### Formation energy, band gap and lattice parameter a of crystals of space group I4mm that contain oxygen

Below are the formation energy, band gap and lattice parameter a of 7 crystals of space group I4mm that contain oxygen. They were calculated with SIESTA, using vdW-DF-cx. The column for mean atomic mass was derived from the chemical formula, not calculated. The calculations did not settle whether every crystal listed can be made. Some are known only on paper.

| crystal | mean atomic mass (u) | formation energy (eV/atom) | band gap (eV) | a (Å) |
|---|---|---|---|---|
| La3YI4O4 | 89.77 | −3.097 | 3.276 | 5.7855 |
| InBiSeO2 | 86.95 | −1.048 | 0.000 | 3.8178 |
| LaY3I4O4 | 81.44 | −3.098 | 3.324 | 5.6175 |
| ZrHfPb2O6 | 78.01 | −2.802 | 2.247 | 5.8364 |
| InBiSO2 | 77.57 | −1.055 | 0.241 | 3.7685 |
| KLaIrO4 | 62.03 | −2.083 | 0.000 | 3.9093 |
| NbWO5 | 50.96 | −2.344 | 0.000 | 5.2752 |

At 5.8364 Å, ZrHfPb2O6 showed the largest lattice parameter a of the table. InBiSO2 showed the smallest lattice parameter a, at 3.7685 Å. Crystals with a larger lattice parameter a mostly had a lower formation energy. Against this tendency, the formation energy of ZrHfPb2O6 (−2.802 eV/atom) was higher than that of LaY3I4O4 (−3.098 eV/atom), even though its lattice parameter a was larger (5.8364 Å against 5.6175 Å).